**Worked example with crystals that contain ruthenium and their degree of spin polarisation near the Fermi level, maximum atomic spin moment, density of states near the Fermi level and Fermi velocity**

In this example we computed the degree of spin polarisation near the Fermi level, maximum atomic spin moment, density of states near the Fermi level and Fermi velocity of 8 crystals that contain ruthenium. Every calculation used PBEsol and was run in Quantum ESPRESSO 7.5.

| crystal | structure | degree of spin polarisation (%) | max. spin moment of an atom (μB) | DOS within 0.2 eV of the Fermi level (states/eV per atom) | mean Fermi velocity (×10⁵ m/s) |
|---|---|---|---|---|---|
| CuRu2Sn | Heusler | 14 | 0.344 | 1.401 | 3.139 |
| CoCuRu | P3m1 | 23 | 1.504 | 1.232 | 2.931 |
| CoNiRu | P3m1 | 20 | 1.521 | 1.373 | 3.028 |
| CoNiRu2 | P3m1 | 22 | 1.580 | 1.175 | 3.124 |
| Fe2PdRu | Pmmm | 3 | 2.285 | 1.050 | 2.883 |
| Fe2RuPb | Heusler | 51 | 2.366 | 1.146 | 2.933 |
| MnNiPtRu | Pmmm | 33 | 2.769 | 1.094 | 3.073 |
| FeRu2Sn | Heusler | 57 | 3.146 | 0.642 | 3.469 |

- The density of states near the Fermi level and the maximum atomic spin moment tended to move in opposite directions. Crystals whose density of states near the Fermi level was higher mostly had a maximum atomic spin moment that was smaller.
- The trend did not hold for every pair. CoNiRu had the higher density of states near the Fermi level (1.373 states/eV per atom against 1.232 states/eV per atom), yet its maximum atomic spin moment (1.521 μB) was larger than that of CoCuRu (1.504 μB).
- The 3 crystals that contain iron had a mean density of states near the Fermi level of 0.946 states/eV per atom. For the other crystals the mean was 1.255 states/eV per atom.
- Looking down the density of states near the Fermi level column, we found the largest value for CuRu2Sn (1.401 states/eV per atom) and the smallest for FeRu2Sn (0.642 states/eV per atom).